We look at 14 crystals that contain strontium. Their transverse speed of sound, elastic constant C12 and longitudinal speed of sound were calculated with SevenNet-l3i5. The code was SevenNet 0.13.0.

| crystal | transverse speed of sound (km/s) | C12 (GPa) | longitudinal speed of sound (km/s) |
|---|---|---|---|
| Sr2NbAlO6 (Fm-3m) | 4.2 | 116.86 | 7.4 |
| Sr3HfTi2O9 (P-3m1) | 4.0 | 100.08 | 7.0 |
| Sr3Nb2SnO9 (P4/mmm) | 3.6 | 79.04 | 6.6 |
| SrNbO3 (cubic perovskite) | 3.5 | 87.46 | 6.9 |
| BaSr2Hf3O9 (P-3m1) | 3.5 | 95.01 | 6.2 |
| Sr3ZrNb2O9 (P-3m1) | 3.5 | 113.04 | 6.8 |
| SrNb2PbO6 (P4/mmm) | 3.0 | 87.36 | 6.0 |
| BaSr2O3 (P-3m1) | 3.0 | 46.74 | 5.2 |
| Sr4ZrO6 (R-3c) | 3.0 | 60.83 | 5.4 |
| BaSrTa2O6 (P4/mmm) | 2.9 | 102.55 | 5.8 |
| Sr2RuPbO6 (P4/mmm) | 2.9 | 69.64 | 5.4 |
| SrCa2P2 (P-3m1) | 2.8 | 34.18 | 5.0 |
| Sr2NiCuAs2 (P-6m2) | 2.3 | 45.24 | 4.2 |
| SrMg (CsCl type) | 2.0 | 18.90 | 3.8 |

The highest elastic constant C12 in the table belongs to Sr2NbAlO6. The lowest belongs to SrMg. Elastic constant C12 and longitudinal speed of sound tend to go together. Where the elastic constant C12 is higher, the longitudinal speed of sound is usually higher too.

The tendency does not hold for BaSrTa2O6 and Sr3Nb2SnO9. The elastic constant C12 is 102.55 GPa for BaSrTa2O6 and 79.04 GPa for Sr3Nb2SnO9. The longitudinal speed of sound is 5.8 km/s for BaSrTa2O6 and 6.6 km/s for Sr3Nb2SnO9, so lower for BaSrTa2O6. For the 11 crystals that contain oxygen, the mean elastic constant C12 comes to 87.15 GPa. For all other crystals, it comes to 32.77 GPa. Not all of these crystals need to exist in practice. Calculations like these do not settle that, and some are only on paper.